**Comparison of volume per atom, density and density of states near the Fermi level across crystals that contain germanium**

Calculations with PBEsol in the unnamed plane-wave code were carried out for 12 crystals that contain germanium, and the resulting volume per atom, density and density of states near the Fermi level are tabulated below. The column of mean atomic masses was derived from the formulas, not from the calculations.

| crystal | structure | volume per atom (Å³) | density (g/cm³) | DOS within 0.2 eV of the Fermi level (states/eV per atom) | mean atomic mass (u) |
|---|---|---|---|---|---|
| Si2GeSn | P-6m2 | 23.9 | 4.299 | 0.14 | 61.88 |
| SiGe2Sn | R3m | 24.8 | 4.890 | 0.06 | 73.01 |
| CdGeCO | P3m1 | 15.0 | 5.885 | 0.61 | 53.26 |
| Co2Si2Ge | I4/mmm | 13.6 | 6.030 | 0.70 | 49.33 |
| NbGe2Sn | Pmm2 | 23.9 | 6.188 | 0.38 | 89.22 |
| TiNbSi2Ge2 | C2 | 14.9 | 6.363 | 0.28 | 57.03 |
| Ti2Co2SiGe | P-6m2 | 13.2 | 6.610 | 1.24 | 52.39 |
| NbGe2 | P6_222 | 15.9 | 8.306 | 0.41 | 79.39 |
| PdRu3Si2Ge2 | Pm | 14.1 | 8.970 | 0.42 | 76.38 |
| Hf2V2SiGe | P4mm | 15.8 | 9.800 | 0.43 | 93.26 |
| InAuPdGe | P3m1 | 19.1 | 10.644 | 0.40 | 122.71 |
| WSiGe | Fdd2 | 14.1 | 11.141 | 0.38 | 94.85 |

Of the crystals listed, WSiGe has the highest density (11.141 g/cm³), while Si2GeSn has the lowest density (4.299 g/cm³). Crystals with a higher density are generally found to have a higher mean atomic mass as well, although the trend is not followed in every case. If Ti2Co2SiGe is compared with SiGe2Sn, the tendency is seen to be reversed. The density of Ti2Co2SiGe (6.610 g/cm³) is higher than that of SiGe2Sn (4.890 g/cm³), whereas its mean atomic mass (52.39 u) is lower than that of SiGe2Sn (73.01 u). The atoms of SiGe2Sn are heavier than those of Ti2Co2SiGe, yet SiGe2Sn has the lower density. The reason is that they take up more room (24.8 Å³ against 13.2 Å³), and density is the mean atomic mass divided by the volume per atom. The table may be divided into the 3 crystals that contain tin and the others. The mean density is 5.126 g/cm³ in the first group and 8.194 g/cm³ in the second.